### Calculated work function and net spin moment per atom of films that contain cobalt

This table covers 11 films that contain cobalt. The work function and net spin moment per atom shown for each were calculated with LDA, with VASP 6.6.1 as the code. The crystal structures used here had been relaxed beforehand with PBE.

| crystal | crystal structure | film | work function (eV) | net moment per atom (μB) |
|---|---|---|---|---|
| MnCo2Ni(110) | Pmm2 | 8.2 Å | 5.07 | 1.681 |
| Fe3Co(010) | Cmmm | 4.0 Å | 5.07 | 2.384 |
| Fe3CoNi(0001) | – | 8 Å, Ni at the surface | 4.73 | 2.071 |
| Fe2CoPt(010) | Immm | 6.4 Å | 5.38 | 1.962 |
| MnFe3Co(0001) | – | 8 Å, Mn at the surface | 3.94 | 2.586 |
| CaCo2As2(101) | I4/mmm | 7.5 Å | 4.70 | 0.000 |
| Co2Rh3Ir(100) | – | 13 Å, Co at the surface | 5.09 | 0.630 |
| Fe3Co2(0001) | – | 8 Å, Co at the surface | 4.64 | 2.236 |
| ScTaFeCo(110) | P4mm | 8.7 Å | 4.34 | 0.000 |
| FeCoPd2(110) | Pmmm | 8.7 Å | 5.26 | 1.384 |
| Fe3CoPd(0001) | – | 8 Å, Pd at the surface | 4.80 | 2.000 |

The work function barely differs between Fe3CoNi(0001) (4.73 eV) and CaCo2As2(101) (4.70 eV), yet the net spin moment per atom is 2.071 μB for the first and 0.000 μB for the second. For this set of crystals, knowing the work function tells us little about the net spin moment per atom.